For each of 7 titanium-doped crystals that contain oxygen, the gap between filled and empty levels and change in volume per atom given in the table were obtained from PBE calculations carried out with Quantum ESPRESSO.

| crystal | crystal structure | defect | gap between filled and empty levels (eV) | change in volume (%) |
|---|---|---|---|---|
| HfO2 | P4_2/nmc | Ti-doped, cell of 24 atoms | 3.52 | -2.084 |
| CrCuGe2O6 | R3 | Ti-doped, cell of 40 atoms | 0.00 | 1.172 |
| VAl3O6 | R3 | Ti-doped, cell of 40 atoms | 0.00 | 0.372 |
| TaInSi2O8 | I-4m2 | Ti-doped, cell of 48 atoms | 0.19 | -0.972 |
| Zr3HfO8 | P-42m | Ti-doped, cell of 24 atoms | 3.48 | -2.413 |
| ZrHfO4 | Cmmm | Ti-doped, cell of 24 atoms | 2.69 | -2.102 |
| VO | R-3m | Ti-doped, cell of 32 atoms | 0.00 | 0.230 |

For most pairs of crystals in the table, the one with the larger gap between filled and empty levels has the smaller change in volume per atom. An exception is Ti-doped HfO2. Its gap between filled and empty levels (3.52 eV) is larger than that of Ti-doped Zr3HfO8 (3.48 eV), yet its change in volume per atom, -2.084 %, is larger than the -2.413 % of Ti-doped Zr3HfO8. Of the crystals in the table, 3 contain hafnium. Their gap between filled and empty levels averages 3.23 eV, against 0.05 eV for the others.